## Point defects in crystals that contain iodine, calculated maximum shift of a host atom and defect formation energy

The table lists the maximum shift of a host atom and defect formation energy of 7 point defects in crystals that contain iodine, calculated with SevenNet-l3i5 in SevenNet.

| crystal | crystal structure | defect | max. shift of a host atom (Å) | defect formation energy (eV) |
|---|---|---|---|---|
| La2Al2I | P6_3/mmc | I vacancy, cell of 29 atoms | 0.1 | 2.9 |
| YCI | – | I vacancy, sheet, cell of 23 atoms | 0.1 | 2.0 |
| LaSc2S4I | P4/mmm | Sc vacancy, cell of 31 atoms | 0.2 | 5.9 |
| LiGaAsI | R3m | As vacancy, cell of 27 atoms | 0.3 | 2.3 |
| BaIBr | – | I vacancy, sheet, cell of 35 atoms | 0.4 | 1.8 |
| Na3I2Cl | P-3m1 | Na interstitial, cell of 25 atoms | 0.4 | -0.2 |
| Sr2TlAsI2 | P-6m2 | As vacancy, +0.75% biaxial strain in the (0001) plane, cell of 23 atoms | 0.7 | 1.4 |

The defect formation energy is mostly lower where the maximum shift of a host atom is larger, though not in every case. The tendency does not hold for the Sc vacancy in LaSc2S4I and the I vacancy in YCI. The maximum shift of a host atom of the Sc vacancy in LaSc2S4I is larger, 0.2 Å against 0.1 Å, but its defect formation energy, 5.9 eV, is higher than that of the I vacancy in YCI, 2.0 eV.

Only neutral defects are treated, and atoms removed or added are taken from or given to the pure elements.